**Point defects in crystals that contain oxygen and their change in volume per atom and maximum gap near the Fermi level**

The table lists the change in volume per atom and maximum gap near the Fermi level of 15 point defects in crystals that contain oxygen. All values were calculated with PBEsol in the unnamed plane-wave code.

```
crystal    crystal structure                      defect  change in volume (%)  max. gap near the Fermi level (eV)
MgSiO3                   R-3  Ga-doped, cell of 40 atoms                  1.94                                 5.5
La2ScInO6             P2_1/c  Zr-doped, cell of 40 atoms                  0.27                                 3.9
Li2TaNbO6                 R3  Zr-doped, cell of 40 atoms                  1.21                                 3.5
SrCaO4                    C2  Ba-doped, cell of 54 atoms                  1.06                                 3.0
Zn2SiO4                I-42d   B-doped, cell of 42 atoms                 −2.85                                 2.6
SrSnO3                  Pnma  Zr-doped, cell of 40 atoms                  0.42                                 2.4
BaTiO3                   R3m  Sr-doped, cell of 35 atoms                 −1.04                                 2.3
ZrO2                  P2_1/c  Ce-doped, cell of 24 atoms                  2.94                                 2.1
Ta2O5                   C2/c  Ce-doped, cell of 42 atoms                  2.54                                 2.1
HfO2                  P2_1/c  Ce-doped, cell of 24 atoms                  3.09                                 2.1
CdSbO3                    R3  Ga-doped, cell of 40 atoms                 −1.94                                 1.0
Na2BiSbO4                 C2   F-doped, cell of 32 atoms                 −0.47                                 0.9
Mg2ZnCdO4               P3m1   N-doped, cell of 32 atoms                 −0.35                                 0.9
GdBi2ClO4             P4/mmm  Te-doped, cell of 32 atoms                  2.17                                 0.7
Cu2O                   Pn-3m  Re-doped, cell of 24 atoms                  0.95                                 0.3
```

The change in volume per atom and the maximum gap near the Fermi level show no clear relation in this table.